**Table: outward shift of the neighbours and maximum shift of a host atom of point defects in crystals that contain germanium**

The table lists outward shift of the neighbours and maximum shift of a host atom for 9 point defects in crystals that contain germanium. All values were calculated with MACE-MPA-0 in MACE.

```
crystal    crystal structure                                                                                       defect  mean outward shift of neighbours (Å)  max. shift of a host atom (Å)
SiGe5AsP5                  –                                      As-on-P antisite (site 3 of 5), sheet, cell of 36 atoms                                  0.01                           0.07
Co4SiGe               Pmc2_1                                                          Co-on-Si antisite, cell of 24 atoms                                  0.01                           0.09
GeSiC2                  P3m1  C vacancy (next to 1 Ge and 3 Si), −1% biaxial strain in the (0001) plane, cell of 31 atoms                                 -0.06                           0.09
Si2GeSnO8               C2/m                                                          Ge-on-Si antisite, cell of 36 atoms                                  0.08                           0.10
Ge3N4                 P6_3/m                                                    N vacancy (site 2 of 2), cell of 27 atoms                                 -0.13                           0.13
SiGe4                   C2/m                                                   Ge vacancy (site 1 of 4), cell of 29 atoms                                 -0.34                           0.36
Si2Ge                   C2/m                                                   Si vacancy (site 3 of 4), cell of 23 atoms                                 -0.26                           0.45
GePbC2                  P3m1                                             C-on-Ge antisite (site 2 of 2), cell of 32 atoms                                 -0.12                           0.54
Si13Ge3                   Cm                                                  Si vacancy (site 9 of 13), cell of 31 atoms                                  0.14                           0.76
```

Outward shift of the neighbours does not tell us much about maximum shift of a host atom here. There is no clear pattern.